Transverse speed of sound and lattice parameter a of crystals of space group Pmm2 that contain sulfur

Below, the transverse speed of sound and lattice parameter a of 7 crystals of space group Pmm2 that contain sulfur are shown. These values were obtained from PBE calculations in GPAW.

| crystal | transverse speed of sound (km/s) | a (Å) |
|---|---|---|
| CaCdSeS | 1.536 | 4.387 |
| CdHgSeS | 1.557 | 4.306 |
| Cd2Hg2SeS3 | 1.614 | 4.262 |
| Cd4Te2SeS | 1.656 | 4.477 |
| Zn2Cd2Te2SeS | 1.903 | 4.272 |
| MgCdSeS | 2.081 | 4.206 |
| ZnCdSeS | 2.116 | 4.069 |

Of all entries, the lattice parameter a of Cd4Te2SeS is largest (4.477 Å). That of ZnCdSeS is smallest (4.069 Å). The transverse speed of sound and the lattice parameter a tend to move in opposite directions. A higher transverse speed of sound is mostly found with a smaller lattice parameter a. One exception is Cd4Te2SeS compared with CdHgSeS: Cd4Te2SeS has the higher transverse speed of sound of the two (1.656 km/s against 1.557 km/s), yet its lattice parameter a is larger (4.477 Å against 4.306 Å).